# Films with (110) faces: surface energy and mean nearest-neighbour distance

Here are 8 films with (110) faces. For each I give the surface energy and mean nearest-neighbour distance as I calculated them at the EAM level with LAMMPS.

```
crystal      crystal structure    film  surface energy (J/m²)  mean nearest-neighbour distance (Å)
Al(110)                    fcc  14.2 Å                   1.04                               2.8226
CuAu(110)               P4/mmm  12.3 Å                   1.42                               2.6470
TiTa(110)            CsCl type   4.6 Å                   1.60                               2.8154
Fe4Ni(110)                I4/m   9.0 Å                   1.75                               2.4540
WMo3(110)               P4/mmm   9.0 Å                   2.28                               2.7065
TaWMo2(110)            Heusler   6.8 Å                   2.29                               2.7258
WMo(110)                P4/mmm   6.7 Å                   2.36                               2.7135
W2Mo(110)                 Cmme   5.1 Å                   2.85                               2.6513
```

There is no pattern I can make out linking mean nearest-neighbour distance to surface energy for these crystals.